# Crystals of space group R-3m compared by minimum direct gaps

The minimum direct gaps listed here for 8 crystals of space group R-3m are calculated values (LDA, FLEUR). The calculations use structures relaxed previously with PBEsol. The mean atomic mass is given by the formula rather than calculated.

| crystal | minimum direct gap (eV) | mean atomic mass (u) |
|---|---|---|
| LuTlTe2 | 1.2 | 158.6 |
| LuTlSe2 | 1.5 | 134.3 |
| LuTlS2 | 2.2 | 110.9 |
| CaPbS2 | 1.6 | 77.8 |
| LaCuO2 | 2.4 | 58.6 |
| NaLaS2 | 2.8 | 56.5 |
| Ca2NCl | 2.2 | 32.4 |
| KNaF2 | 5.8 | 25.0 |

A larger minimum direct gap generally goes with a lower mean atomic mass here, though not in every case. Not every pair fits. Although the minimum direct gap of LaCuO2 is larger than that of Ca2NCl (2.4 eV, 2.2 eV), its mean atomic mass, 58.6 u, is higher than the 32.4 u of Ca2NCl.